**Change in volume per atom and density of states near the Fermi level of aluminium-doped crystals that contain germanium**

The following table gives calculated values for the change in volume per atom and density of states near the Fermi level of 10 aluminium-doped crystals that contain germanium. All values come from PBE calculations performed in the unnamed plane-wave code.

```
crystal     crystal structure                                                               defect  change in volume (%)  DOS within 0.4 eV of the Fermi level (states/eV per atom)
WMoSi3Ge                 Amm2                                           Al-doped, cell of 36 atoms                -0.089                                                      0.180
Si3Ge5Sn2                 R3m                                           Al-doped, cell of 30 atoms                -1.780                                                      0.102
TiSiGe                   F222                                           Al-doped, cell of 36 atoms                 0.086                                                      0.400
Ti2SiGe                  Pmmm  Al-doped, −1.2% biaxial strain in the (100) plane, cell of 32 atoms                 0.357                                                      0.669
WSiGe                      Cm                                           Al-doped, cell of 45 atoms                -0.147                                                      0.215
SiGe4Sn3                 P3m1                                           Al-doped, cell of 32 atoms                 0.602                                                      0.130
Ti3VSi2Ge2               Pmmm                                           Al-doped, cell of 32 atoms                -0.377                                                      0.700
Ti9WGe6                  Amm2                                           Al-doped, cell of 32 atoms                 0.306                                                      0.811
NiGe                     Pnma                                           Al-doped, cell of 32 atoms                -0.285                                                      0.331
Si4GeSnC4                  Cm                                           Al-doped, cell of 30 atoms                 1.034                                                      0.059
```

In these data the change in volume per atom shows no consistent dependence on the density of states near the Fermi level. Those 4 crystals in the table that contain titanium average 0.645 states/eV per atom in density of states near the Fermi level, while the others average 0.170 states/eV per atom. Among the crystals in the table, Al-doped Ti9WGe6 has the highest density of states near the Fermi level, at 0.811 states/eV per atom, while Al-doped Si4GeSnC4 has the lowest, at 0.059 states/eV per atom.